For 9 point defects in crystals that contain magnesium I calculated the distance to the site's neighbours and maximum gap near the Fermi level with PBEsol+D3 in SIESTA. The results are in the table that follows.

```
crystal  crystal structure                                               defect  mean distance to neighbours (Å)  max. gap near the Fermi level (eV)
MgZn4O5              I-4m2                                             12.5% Al                             1.81                                 1.2
MgZnO2              Pmn2_1      12.5% Al, +2% biaxial strain in the (001) plane                             1.82                                 1.8
MgHgS2                P3m1                                               25% Ga                             2.36                                 0.9
Mg2IBr3               P3m1                                              11.1% S                             2.47                                 3.2
Mg3Se2S              P-3m1                                             8.33% Al                             2.66                                 0.9
Mg2AsI                P3m1  11.1% Te, −0.75% biaxial strain in the (0001) plane                             2.78                                 1.1
MgCdSeS                R3m                                             14.3% Br                             2.78                                 1.7
MgCdSe2             P6_3mc                                               25% Br                             2.82                                 0.9
MgBr2            CdI2 type   11.1% In, −0.5% biaxial strain in the (0001) plane                             2.84                                 1.9
```

MgCdSe2 with 25% Br and MgBr2 with 11.1% In differ little in distance to the site's neighbours (2.82 Å versus 2.84 Å) and clearly in maximum gap near the Fermi level (0.9 eV versus 1.9 eV). Knowing the distance to the site's neighbours of a crystal in this set tells me little about its maximum gap near the Fermi level.